# Minimum direct gap, density and maximum zone-centre phonon frequency without LO shift in crystals of three elements, calculated values

LDA calculations in CP2K supply the minimum direct gap, density and maximum zone-centre phonon frequency without LO shift for the 16 crystals of three elements of this table.

```
crystal,structure,minimum direct gap (eV),density (g/cm³),"max. phonon at Γ, no LO shift (cm⁻¹)"
B3AsO6,C2,4.947,3.23,1499
B3SbO6,C2,4.237,3.91,1484
ZnAl2O4,spinel,4.185,4.73,781
ScSbO4,I4_1/amd,2.187,5.07,812
GeSnO2,P4/nmm,1.865,6.22,550
ZnSn3O4,Pmm2,1.623,6.05,562
Al2AsP,P-4m2,1.399,3.14,421
GaSBr,Pmmn,1.330,4.59,347
ScIn3N4,P-43m,1.246,6.21,624
ScTlO2,R-3m,1.020,8.40,518
AlB3As4,P-43m,0.954,4.83,649
CuBiO2,Pma2,0.886,7.89,534
Al2SbAs,P-4m2,0.808,4.12,366
Ga3AlAs4,P-43m,0.780,5.00,362
GeSnS2,Pm,0.626,5.09,274
Y2CdSe4,P3m1,0.431,4.54,323
```

The minimum direct gap and the maximum zone-centre phonon frequency without LO shift mostly rise together across the table. One exception is Al2AsP. It has a larger minimum direct gap than AlB3As4, 1.399 eV against 0.954 eV, but a lower maximum zone-centre phonon frequency without LO shift, 421 cm⁻¹ against 649 cm⁻¹. A near match in minimum direct gap (4.237 eV for B3SbO6, 4.185 eV for ZnAl2O4) comes with a clear gap in maximum zone-centre phonon frequency without LO shift (1484 cm⁻¹ against 781 cm⁻¹). For the 3 crystals that contain boron, the mean maximum zone-centre phonon frequency without LO shift comes to 1211 cm⁻¹. For the others it comes to 498 cm⁻¹.

With LDA, calculated volumes tend to be slightly too small and densities correspondingly slightly too high.